Computed formation energy and volume per atom of crystals of space group P3m1 that contain carbon

The table lists the formation energy and volume per atom of 16 crystals of space group P3m1 that contain carbon, calculated with SCAN in VASP.

```
crystal     formation energy (eV/atom)  volume per atom (Å³)
GePb2C                           0.999                 25.10
GeSn2C                           0.675                 22.06
Si3Sn2C                          0.400                 20.92
Ge3C                             0.595                 17.27
Si2GeC                           0.336                 15.25
TaNbC                           -0.615                 13.81
Zr3Al2W3C4                      -0.450                 13.60
Si5Ge2C3                         0.146                 13.54
ZrSiC2                          -0.115                 13.31
Hf3Al2W3C4                      -0.491                 13.20
HfSiC2                          -0.191                 12.95
NbVC                            -0.525                 12.42
Hf2Si3C5                        -0.218                 12.41
NbSiC2                           0.071                 12.26
TiSiC2                          -0.234                 11.63
NbVCN                           -0.849                  9.79
```

The volume per atom peaks at 25.10 Å³ for GePb2C and bottoms out at 9.79 Å³ for NbVCN. A higher formation energy tends to go with a larger volume per atom. NbSiC2 breaks the pattern relative to TaNbC. Its formation energy is higher (0.071 eV/atom against -0.615 eV/atom), and still its volume per atom is smaller (12.26 Å³ against 13.81 Å³). Crystals that contain germanium (5 of them) reach a mean volume per atom of 18.64 Å³, against 13.30 Å³ for the rest.